Listed here are 8 crystals of the CsCl type that contain oxygen with their density and volume per atom, as calculated with PBEsol in VASP 6.6.1. I did not calculate the mean atomic mass: it follows from the formula alone.

| crystal | mean atomic mass (u) | density (g/cm³) | volume per atom (Å³) |
|---|---|---|---|
| CaO | 28 | 3.85 | 12.1 |
| CuO | 40 | 7.60 | 8.7 |
| AgO | 62 | 9.08 | 11.3 |
| LaO | 77 | 8.58 | 15.0 |
| SnO | 67 | 7.64 | 14.6 |
| SrO | 52 | 5.84 | 14.7 |
| MgO | 20 | 3.69 | 9.1 |
| SiO | 22 | 3.44 | 10.7 |

The largest volume per atom in the table belongs to LaO (15.0 Å³), the smallest to CuO (8.7 Å³). Where one crystal has a higher mean atomic mass than another, its volume per atom is usually larger too. Compare CuO and SiO. Although the mean atomic mass of CuO (40 u) is higher than that of SiO (22 u), the volume per atom of CuO (8.7 Å³) is smaller than that of SiO (10.7 Å³).